Here are the maximum zone-centre phonon frequency without LO shift, minimum optical phonon frequency and minimum direct gap of 11 crystals that contain zinc, as obtained from PBEsol calculations with Quantum ESPRESSO.

```
crystal,"max. phonon at Γ, no LO shift (cm⁻¹)",min. optical phonon at Γ (cm⁻¹),minimum direct gap (eV)
ZnCdSe2 (P3m1),209.5,40,0.626
Zn5Te4Se (I-4),206.9,63,1.195
SrZnNF (P4/nmm),436.1,46,1.367
ZnIn2S4 (I-4),325.6,81,1.507
Zn3SeS2 (Imm2),326.6,74,1.698
TiZnO3 (R-3),690.4,136,3.096
MgZnO2 (I4_1/amd),492.8,157,3.153
Mg3ZnO4 (Pmmm),562.7,148,3.456
Li2ZnCdF6 (R3),452.6,120,3.833
Cs2ZnS2O6 (R-3m),920.4,79,4.196
ZnBe3O4 (I-42m),786.6,245,4.387
```

There is a tendency for the maximum zone-centre phonon frequency without LO shift to be higher where the minimum direct gap is larger. Compare Li2ZnCdF6 with TiZnO3: at 3.833 eV against 3.096 eV, the minimum direct gap of Li2ZnCdF6 is larger, while its maximum zone-centre phonon frequency without LO shift of 452.6 cm⁻¹ is lower than the 690.4 cm⁻¹ of TiZnO3. Of these crystals, 5 contain oxygen. Their mean minimum direct gap is 3.658 eV, while the others have a mean of 1.704 eV. The extremes of the minimum direct gap are ZnBe3O4 at 4.387 eV and ZnCdSe2 at 0.626 eV.